# Computed refractive index, maximum zone-centre phonon frequency without LO shift and volume per atom of crystals of space group Fm-3m

The table lists 11 crystals of space group Fm-3m. For each, the refractive index, maximum zone-centre phonon frequency without LO shift and volume per atom come from PBEsol calculations run in VASP.

| crystal | long-wavelength refractive index | max. phonon at Γ, no LO shift (cm⁻¹) | volume per atom (Å³) |
|---|---|---|---|
| Zn2FeH6 | 2.9 | 1994.44 | 6.5 |
| NaLiTa2O6 | 2.3 | 984.05 | 12.2 |
| K2TaAsO6 | 2.2 | 859.62 | 11.4 |
| Sr2CaMoO6 | 2.2 | 845.04 | 13.9 |
| SrTi2SnO6 | 2.8 | 823.41 | 11.9 |
| Ba2LaTaO6 | 2.2 | 821.32 | 16.2 |
| Sr2AlSbO6 | 2.0 | 814.12 | 11.8 |
| BaTi2PbO6 | 2.8 | 766.24 | 12.4 |
| Ba2BiAsO6 | 2.4 | 679.39 | 14.4 |
| Cs2NaLuCl6 | 1.7 | 289.50 | 29.6 |
| Cs2NaSbCl6 | 1.8 | 275.27 | 30.7 |

Of the crystals in the table, Cs2NaSbCl6 has the largest volume per atom, 30.7 Å³, and Zn2FeH6 the smallest volume per atom, 6.5 Å³. Crystals with a larger volume per atom mostly have a lower maximum zone-centre phonon frequency without LO shift, though not without exceptions.

Sr2CaMoO6 and Sr2AlSbO6 go against this. The volume per atom of Sr2CaMoO6 is larger (13.9 Å³ against 11.8 Å³), but its maximum zone-centre phonon frequency without LO shift is higher (845.04 cm⁻¹ against 814.12 cm⁻¹). The mean volume per atom is 24.2 Å³ for the 3 crystals that contain sodium and 12.3 Å³ for the remainder.